# Table: effective electron mass and volume per atom for crystals of four elements

Here we collect 19 crystals of four elements and their effective electron mass and volume per atom. Every value was calculated with PBEsol, using VASP.

```
crystal              electron mass (mₑ)  volume per atom (Å³)
AlGa3Ag4Te8 (C2)                   0.05                  29.8
Zn3Cd5Se7S (R3m)                   0.07                  25.6
AlGa2As2P (Pm)                     0.08                  21.9
CaMg2BiAs (P3m1)                   0.08                  26.1
Zn5HgTe5S (Cm)                     0.08                  27.4
MgZnCd2Te4 (P222_1)                0.09                  32.3
AlGaIn2P4 (I-4)                    0.12                  22.6
CsRbCd2Br6 (Fm-3m)                 0.14                  32.8
Hg2PbTe2Se (Cm)                    0.16                  32.5
KNa5Au2O2 (I4/mmm)                 0.26                  20.3
K2Li2I2O (I4/mmm)                  0.34                  28.7
MgHfAl2O6 (P4/mmm)                 0.35                   9.4
NaLaMg4P4 (P2/m)                   0.42                  21.9
ZrTiGe2O6 (I4mm)                   0.43                  13.2
LaIn2SbO6 (P-3m1)                  0.66                  15.0
KAl2AgF8 (Cmmm)                    0.66                  12.6
InCuW2O8 (C2/c)                    1.30                  11.5
TiZnGaIr (F-43m)                   1.64                  14.2
TaNbP2O10 (Pm)                     2.66                  13.4
```

The volume per atom ranges from 9.4 Å³ for MgHfAl2O6 up to 32.8 Å³ for CsRbCd2Br6. On the whole, the effective electron mass and the volume per atom move in opposite directions: a larger effective electron mass tends to come with a smaller volume per atom.

The trend breaks for CsRbCd2Br6 and Zn3Cd5Se7S. CsRbCd2Br6 has an effective electron mass of 0.14 mₑ and Zn3Cd5Se7S one of 0.07 mₑ, yet the volume per atom is 32.8 Å³ for CsRbCd2Br6 and 25.6 Å³ for Zn3Cd5Se7S, so larger for CsRbCd2Br6. The same happens with K2Li2I2O and AlGa2As2P. Of the two, K2Li2I2O has the larger effective electron mass (0.34 mₑ vs. 0.08 mₑ), while its volume per atom (28.7 Å³) is larger than that of AlGa2As2P (21.9 Å³). The mean volume per atom is 30.5 Å³ for the 4 crystals that contain tellurium and 19.3 Å³ for all other crystals in the table.

These results don't settle whether each crystal can be made. Some of them have only ever existed on paper.